# Point defects in crystals that contain zirconium and their maximum atomic spin moment and gap between filled and empty levels

The maximum atomic spin moment and gap between filled and empty levels shown here for 7 point defects in crystals that contain zirconium were obtained by calculation, with LDA as the method and SIESTA 5.4.2 as the program. For the structures themselves we relied on a previous relaxation with PBE.

| crystal | crystal structure | defect | max. spin moment of an atom (μB) | gap between filled and empty levels (eV) |
|---|---|---|---|---|
| ZrHfSi2O8 | I-4m2 | B-doped, cell of 48 atoms | 0.19 | 0.16 |
| ZrO2 | P4_2/nmc | Sb-doped, cell of 24 atoms | 0.23 | 0.15 |
| BaZrO3 | I4/mcm | Zr vacancy, cell of 29 atoms | 0.48 | 0.00 |
| Zr3HfO8 | P-4m2 | Zr vacancy (site 1 of 2), cell of 47 atoms | 0.61 | 0.03 |
| ZrHfGe2O8 | I-4 | Ge vacancy (site 1 of 2), cell of 23 atoms | 0.66 | 0.08 |
| ZrHfO4 | P-4m2 | Zr vacancy, cell of 23 atoms | 0.66 | 0.00 |
| ZrHf3O8 | Pmm2 | Hf vacancy (site 1 of 2), cell of 23 atoms | 0.70 | 0.00 |

There is an inverse tendency here: a larger maximum atomic spin moment usually comes with a smaller gap between filled and empty levels. The Ge vacancy in ZrHfGe2O8 does not fit this tendency: its maximum atomic spin moment is larger than that of the Zr vacancy in BaZrO3 (0.66 μB against 0.48 μB), yet its gap between filled and empty levels is larger (0.08 eV against 0.00 eV).